Below are 6 crystals of space group P6_3/mmc. For each one the table gives the mean nearest-neighbour distance and Fermi velocity, as calculated with TPSS in VASP 6.6.1.

```
crystal  mean nearest-neighbour distance (Å)  mean Fermi velocity (×10⁵ m/s)
Pd                                      2.75                           2.342
TiGe                                    2.51                           3.443
RuSi                                    2.34                           4.547
TiN                                     2.03                           4.723
Cu                                      2.52                           9.920
Al                                      2.83                          13.030
```

There is no obvious link between mean nearest-neighbour distance and Fermi velocity among these crystals. At the top end of the mean nearest-neighbour distance range sits Al with 2.83 Å, and at the bottom end sits TiN with 2.03 Å. A similar mean nearest-neighbour distance does not guarantee a similar Fermi velocity. For TiGe the values are 2.51 Å and 3.443 ×10⁵ m/s, for Cu they are 2.52 Å and 9.920 ×10⁵ m/s.